## Calculated substitution energy, distance to the site's neighbours and maximum gap near the Fermi level for point defects in crystals that contain tellurium

The following data cover 8 point defects in crystals that contain tellurium. For each, the table gives the substitution energy, distance to the site's neighbours and maximum gap near the Fermi level, calculated with PBEsol in VASP.

<table>
<tr><th>crystal</th><th>crystal structure</th><th>defect</th><th>substitution energy (eV)</th><th>mean distance to neighbours (Å)</th><th>max. gap near the Fermi level (eV)</th></tr>
<tr><td>Mg3Ag2Te4</td><td>P-43m</td><td>Se-doped, cell of 36 atoms</td><td>-0.5</td><td>2.6491</td><td>0.8</td></tr>
<tr><td>GeSnTeSe</td><td>R3m</td><td>Sb-doped, cell of 28 atoms</td><td>0.8</td><td>2.7925</td><td>0.3</td></tr>
<tr><td>Sc2TeSe2</td><td>–</td><td>As-doped, sheet, cell of 35 atoms</td><td>0.8</td><td>2.8212</td><td>0.8</td></tr>
<tr><td>CdTe</td><td>zinc blende</td><td>Mn-doped, cell of 32 atoms</td><td>0.9</td><td>2.6878</td><td>0.6</td></tr>
<tr><td>Sb2Te2Se</td><td>–</td><td>P-doped, sheet, cell of 35 atoms</td><td>1.0</td><td>2.6143</td><td>0.8</td></tr>
<tr><td>MoTeS</td><td>–</td><td>Sb-doped, sheet, cell of 36 atoms</td><td>1.0</td><td>2.7619</td><td>1.1</td></tr>
<tr><td>Cd2TeSe</td><td>R3m</td><td>P-doped, cell of 28 atoms</td><td>1.7</td><td>2.4893</td><td>0.3</td></tr>
<tr><td>BeTe</td><td>wurtzite</td><td>Bi-doped, cell of 36 atoms</td><td>2.3</td><td>2.4744</td><td>1.8</td></tr>
</table>

- The substitution energy and the distance to the site's neighbours tend to run in opposite directions here. Where the substitution energy is higher, the distance to the site's neighbours is mostly smaller.
- Sb-doped MoTeS and Se-doped Mg3Ag2Te4 show an exception. The substitution energy is higher for Sb-doped MoTeS (1.0 eV, against -0.5 eV for Se-doped Mg3Ag2Te4), yet the distance to the site's neighbours of Sb-doped MoTeS is larger: 2.7619 Å against 2.6491 Å.
- Of the crystals listed, As-doped Sc2TeSe2 has the largest distance to the site's neighbours, at 2.8212 Å, and Bi-doped BeTe has the smallest distance to the site's neighbours, at 2.4744 Å.